## Table of crystals of space group Pmm2 that contain oxygen with band gaps

Below are 17 crystals of space group Pmm2 that contain oxygen. Their band gaps were calculated with r2SCAN. The program was the unnamed code. The mean atomic mass comes from the formula alone. No calculation was needed for it.

```
crystal,mean atomic mass (u),band gap (eV)
KLaHf2O6,63.10,4.12
SrTiSnPbO6,55.74,3.16
SrTi2PbO6,48.65,2.49
ZrTi2Pb3O9,63.50,2.46
HfTi2Pb3O9,69.32,2.45
KLaTi2O6,36.97,2.36
Ba2TaBiO6,76.06,2.20
Sr2TaBiO6,66.12,2.09
SrSn2PbO6,62.82,2.08
TiPbBi2O6,76.90,1.90
MgZn2O3,33.84,1.85
Ca2TaBiO6,56.61,1.84
W3TeO12,54.44,1.78
Zn2Cd2GePbO8,54.53,0.71
Zn3CdO4,46.57,0.68
HfTi2VO8,37.76,0.00
TiNbPb2O6,65.12,0.00
```

- The band gap rises steadily in the series Ca2TaBiO6 1.84 eV, Sr2TaBiO6 2.09 eV, Ba2TaBiO6 2.20 eV. Here one element is replaced by heavier members of its group.
- The band gap does not tell us much about the mean atomic mass here.
- Take the 3 crystals that contain zinc. Their band gaps average 1.08 eV. The remaining crystals average 2.07 eV.